The table that follows reports the band gap and lattice parameter a of 10 crystals of space group P3m1 that contain selenium, each calculated with AM05 in VASP.

```
crystal     band gap (eV)  a (Å)
Cd2TeSe             0.229   4.47
BaZnSe2             0.602   4.42
HgSn2Te2Se          0.000   4.33
CdSn2Te2Se          0.000   4.33
MgHgSe2             0.302   4.31
InAuSe2             0.000   4.30
Hg3Se2S             0.000   4.30
Cd3Se2S             0.629   4.26
MgCuSe2             0.000   3.98
Zn3Se2S             1.407   3.93
```

No clear connection between the lattice parameter a and the band gap emerges from these values. Along Zn3Se2S 1.407 eV, Cd3Se2S 0.629 eV, Hg3Se2S 0.000 eV, a series in which a single element moves down its group, the band gap decreases step by step. Of the entries, 3 crystals contain sulfur, and their mean band gap is 0.679 eV, whereas the remaining crystals average 0.162 eV.

Band gaps calculated with AM05 are usually smaller than measured ones.